For 6 films with (001) faces we calculated the ionisation energy and minimum direct gap with LDA, using GPAW 26.7.0. The results are collected in the table below. The structures used here were first relaxed with r2SCAN. The tabulated values were then calculated on those fixed structures.

```
crystal      crystal structure    film  ionisation energy (eV)  minimum direct gap (eV)
ZrGeO4(001)             I4_1/a   5.3 Å                     7.7                      3.6
AlN(001)             rock salt   6.1 Å                     5.2                      3.3
MgS(001)             rock salt   7.8 Å                     5.9                      3.0
SiO2(001)               rutile   6.7 Å                     7.1                      2.5
KHgSe(001)                C2/m  21.7 Å                     3.6                      0.8
PbS(001)             rock salt  14.8 Å                     4.6                      0.7
```

The ionisation energy spans a range from 3.6 eV for KHgSe(001) up to 7.7 eV for ZrGeO4(001). In most rows, a larger minimum direct gap is paired with a higher ionisation energy. Treat this as a tendency, not a rule. A counterexample: AlN(001) (minimum direct gap 3.3 eV, ionisation energy 5.2 eV) and SiO2(001) (minimum direct gap 2.5 eV, ionisation energy 7.1 eV). The minimum direct gap of AlN(001) is larger, yet its ionisation energy is lower.